Minimum direct gaps for a set of crystals of two elements

The values of minimum direct gaps in this table are calculated, not measured. They come from WC runs in Elk for 10 crystals of two elements. All calculations start from structures that had been relaxed with r2SCAN. The mean atomic mass needs no calculation. The formula fixes it.

```
crystal	mean atomic mass (u)	minimum direct gap (eV)
Cu2S (Pn-3m)	53.1	1.42
InF3 (ReO3 type)	43.0	4.28
SiC (zinc blende)	20.0	4.48
HfO2 (P4_2/nmc)	70.2	4.66
SnTe (P6_3/mmc)	123.2	0.43
SiSn (zinc blende)	73.4	0.51
SnC (zinc blende)	65.4	0.69
Cs3As (Fm-3m)	118.4	1.04
ZnSe (wurtzite)	72.2	1.17
AsF3 (Fm-3m)	33.0	2.72
```

In this table, the mean atomic mass tends to be lower where the minimum direct gap is larger. Compare HfO2 with AsF3. The minimum direct gap of HfO2 is larger, at 4.66 eV versus 2.72 eV. Its mean atomic mass, at 70.2 u versus 33.0 u, is higher all the same. ZnSe too goes against the tendency when set beside SnC. It has the larger minimum direct gap of the two, 1.17 eV compared with 0.69 eV for SnC. Its mean atomic mass, 72.2 u, is higher than the 65.4 u found for SnC.